## Electronic permittivity, Young's modulus and elastic constant C12 computed for crystals that contain fluorine

Below are electronic permittivity, Young's modulus and elastic constant C12 of 13 crystals that contain fluorine. All values were calculated in VASP with PBEsol.

\begin{tabular}{lrrr}
\hline
crystal & electronic relative permittivity & Young's modulus (GPa) & C12 (GPa) \\
\hline
Cs2InAgF6 (Fm-3m) & 2.7 & 38 & 38 \\
LaMg2Te3F (P-6m2) & 8.7 & 80 & 48 \\
RbPF6 (R-3) & 1.9 & 20 & 7 \\
Cs2PdF6 (Fm-3m) & 2.4 & 19 & 13 \\
KSbF6 (Fm-3m) & 1.7 & 15 & 3 \\
RbCdF3 (cubic perovskite) & 2.5 & 66 & 36 \\
RbZnF3 (cubic perovskite) & 2.5 & 99 & 55 \\
SnF2 (fluorite) & 3.9 & 61 & 62 \\
Cs2NaYF6 (Fm-3m) & 2.3 & 50 & 23 \\
TlAgGeF6 (F-43m) & 2.7 & 22 & 36 \\
KSrCO3F (P-6m2) & 2.4 & 59 & 42 \\
K2PdF4 (P4/mmm) & 2.3 & 33 & 12 \\
BaNaF3 (cubic perovskite) & 2.5 & 84 & 21 \\
\hline
\end{tabular}

In most cases a crystal with a higher electronic permittivity also has a higher elastic constant C12. The trend does not hold for Cs2InAgF6 and RbZnF3. Cs2InAgF6 has the higher electronic permittivity, 2.7 against 2.5, but its elastic constant C12 is lower, 38 GPa against 55 GPa. Another exception: RbCdF3 exceeds KSrCO3F in electronic permittivity (2.5 against 2.4), while its elastic constant C12 of 36 GPa is lower than the 42 GPa of KSrCO3F. The highest electronic permittivity belongs to LaMg2Te3F, at 8.7. The lowest electronic permittivity belongs to KSbF6, at 1.7. Some of these crystals exist only on paper, and calculations of this kind do not show which can be made.